Below are 8 crystals of space group Pmma. For each one, the table shows the lattice parameter c and mean nearest-neighbour distance that come out of our PBE+D3(BJ) calculations in GPAW 26.7.0.

```
crystal,c (Å),mean nearest-neighbour distance (Å)
ReMoS4,5.4409,2.39
WMoS4,5.4588,2.40
NbMoS4,5.6033,2.42
NbWS4,5.6067,2.42
WSnS4,6.4082,2.44
HfWS4,5.8365,2.45
ReMoSe4,5.6655,2.51
TiWSe4,5.8552,2.53
```

When the mean nearest-neighbour distance goes up, the lattice parameter c mostly goes up with it. ReMoSe4 breaks this: its mean nearest-neighbour distance is 2.51 Å against 2.44 Å for WSnS4, so it has the larger mean nearest-neighbour distance, yet its lattice parameter c of 5.6655 Å is smaller than the 6.4082 Å of WSnS4.

If we scan the lattice parameter c column, WSnS4 comes out on top and ReMoS4 ends up at the bottom. We get a mean lattice parameter c of 5.5421 Å for the 4 crystals that contain molybdenum and 5.9267 Å for all the others.